### Films that contain oxygen: calculated ionisation energy, electron affinity and band gap

This table gives the ionisation energy, electron affinity and band gap for 14 films that contain oxygen. The values come from calculations with r2SCAN, done in VASP 6.6.1. The crystal structures had been relaxed with PBE before these calculations.

| crystal | crystal structure | film | ionisation energy (eV) | electron affinity (eV) | band gap (eV) |
|---|---|---|---|---|---|
| CaO(110) | rock salt | 13.7 Å | 3.79 | 1.10 | 2.69 |
| SiO2(0001) | P3_221 | 9.2 Å | 8.76 | 4.68 | 4.08 |
| TiWO4(001) | P2_1/c | 5.0 Å | 4.99 | 4.43 | 0.57 |
| SnO2(100) | rutile | 12.1 Å | 8.46 | 6.57 | 1.89 |
| Ba2CaMoO6(110) | Fm-3m | 12.0 Å | 5.14 | 2.79 | 2.35 |
| Al2O3(0001) | R-3c | 6.6 Å | 7.23 | 1.53 | 5.71 |
| ZrO2(100) | P4_2/mnm | 12.3 Å | 7.90 | 3.73 | 4.17 |
| La2SO2(11-20) | P-3m1 | 10.2 Å | 4.32 | 1.48 | 2.84 |
| HfSiO4(110) | I4_1/amd | 7.0 Å | 8.22 | 3.49 | 4.74 |
| Ta2O5(110) | Cmmm | 14.9 Å | 6.77 | 4.06 | 2.71 |
| BiVO4(110) | I4_1/amd | 10.5 Å | 7.99 | 5.17 | 2.82 |
| LiAlO2(11-20) | R-3m | 5.7 Å | 6.31 | 2.11 | 4.20 |
| MgZnO2(11-20) | P3m1 | 9.9 Å | 5.98 | 3.46 | 2.52 |
| Bi2SeO2(101) | I4/mmm | 3.7 Å | 5.35 | 3.41 | 1.94 |

Of all crystals in the table, SnO2(100) has the largest electron affinity, at 6.57 eV. The smallest electron affinity belongs to CaO(110), at 1.10 eV. The table shows a link between the two properties. A higher ionisation energy mostly comes with a larger electron affinity. Compare Al2O3(0001) with TiWO4(001). The ionisation energy is higher for Al2O3(0001) (7.23 eV) than for TiWO4(001) (4.99 eV). Still, the electron affinity of Al2O3(0001) is smaller, at 1.53 eV against 4.43 eV.